In this example we look at 7 crystals that contain silver. For each of them the table gives the effective electron mass and formation energy, all calculated with r2SCAN+D4 using VASP.

```
crystal,structure,electron mass (mₑ),formation energy (eV/atom)
AgHF2,R-3m,0.565,-1.402
Ag6AsPO6,R3,0.760,-0.846
AgBO2,I-42d,0.479,-1.618
Ag3AsO3,R3c,0.996,-0.695
BaLaAgTeO6,F-43m,0.414,-2.121
Ag2ICl,P4mm,0.240,-0.507
Ag3PO3,R3c,0.481,-1.011
```

If we sort the table by effective electron mass, Ag3AsO3 comes out on top with 0.996 mₑ, and Ag2ICl sits at the bottom with 0.240 mₑ. If we compare the effective electron mass with the formation energy, no clear pattern appears in these data.